The entries in the table are the mean nearest-neighbour distance, formation energy and density of 8 crystals that contain indium, computed with SevenNet-0 in SevenNet. The mean atomic mass in the table is not a result of the calculations but follows directly from the chemical formula.

| crystal | structure | mean nearest-neighbour distance (Å) | formation energy (eV/atom) | density (g/cm³) | mean atomic mass (u) |
|---|---|---|---|---|---|
| Ba3In2Sb4 | C2/m | 3.17 | -0.795 | 5.61 | 125 |
| In8Cu2AgAu | P422 | 2.88 | -0.044 | 8.53 | 113 |
| In2Pd | R3m | 2.78 | -0.292 | 8.80 | 112 |
| In2Cu | R3m | 2.73 | 0.088 | 7.64 | 98 |
| Al2Ga3InAs5N | Cm | 2.33 | -0.256 | 4.69 | 64 |
| CsRbScInF6 | F-43m | 2.36 | -3.050 | 3.96 | 49 |
| Sr2NbInO6 | Amm2 | 2.11 | -2.526 | 5.48 | 48 |
| Na3InF6 | Fm-3m | 2.29 | -2.561 | 3.14 | 30 |

Crystals with a higher formation energy tend to have a higher density as well, although the trend is not without exceptions. An exception is found in In2Cu and In2Pd, where the crystal with the higher formation energy, In2Cu (0.088 eV/atom against -0.292 eV/atom), has the lower density, 7.64 g/cm³ against 8.80 g/cm³.

Whether each of these crystals can be made is a question these calculations do not answer, and some of them exist only on paper.